This entry covers 7 crystals of space group Pmm2. Their volume per atom and density come from PBEsol calculations run in GPAW. Unlike the other columns, the mean atomic mass is not computed but simply read off from the formula.

| crystal | mean atomic mass (u) | volume per atom (Å³) | density (g/cm³) |
|---|---|---|---|
| Ta5WN6 | 98 | 10.5 | 15.393 |
| HfW3Si4 | 105 | 15.2 | 11.485 |
| InAg3 | 110 | 17.8 | 10.236 |
| TiCu6W | 77 | 12.5 | 10.185 |
| TiVGe2 | 61 | 14.9 | 6.818 |
| Cd2Sn2TeSe2S | 97 | 24.7 | 6.554 |
| GaCuTeS | 73 | 22.5 | 5.414 |

Of all the crystals listed, Cd2Sn2TeSe2S comes out with the largest volume per atom (24.7 Å³), while Ta5WN6 has the smallest (10.5 Å³). A larger volume per atom tends to come with a lower density in this table. HfW3Si4 and TiCu6W go against this: HfW3Si4 has a volume per atom of 15.2 Å³ and TiCu6W one of 12.5 Å³, but the density is 11.485 g/cm³ for HfW3Si4 and 10.185 g/cm³ for TiCu6W, so that of HfW3Si4 is higher. The atoms in HfW3Si4 are heavier on average than those in TiCu6W, with 105 u against 77 u. That is why HfW3Si4 ends up denser despite its larger volume per atom, since density is mean atomic mass over volume per atom. On average, the volume per atom comes to 12.7 Å³ for the 3 crystals that contain tungsten and to 20.0 Å³ for the remaining ones.